### Calculated density and mean nearest-neighbour distance of crystals of two elements

The following table gives the calculated density and mean nearest-neighbour distance for each of 10 crystals of two elements. All values were obtained with PET-OMAD-S in UPET 0.3.1.

| crystal | density (g/cm³) | mean nearest-neighbour distance (Å) |
|---|---|---|
| SiGe2 (fluorite) | 5.032 | 2.648 |
| GaS (I4/mcm) | 4.244 | 2.467 |
| Fe2Si3 (P-4c2) | 5.576 | 2.201 |
| V2W (cubic Laves) | 11.502 | 2.584 |
| Ta3Au (Fm-3m) | 17.754 | 2.822 |
| Al3Ag (P2/c) | 4.813 | 2.817 |
| RuW (P4/nmm) | 16.191 | 2.690 |
| Sc2In (P6_3/mmc) | 5.088 | 2.953 |
| CoS (NiAs type) | 6.370 | 2.284 |
| TiSi2 (I4/mmm) | 4.134 | 2.612 |

No clear tendency links the mean nearest-neighbour distance with the density in this set of crystals. For the 3 crystals that contain silicon, the mean density amounts to 4.914 g/cm³, compared with 9.423 g/cm³ for the remainder of the table.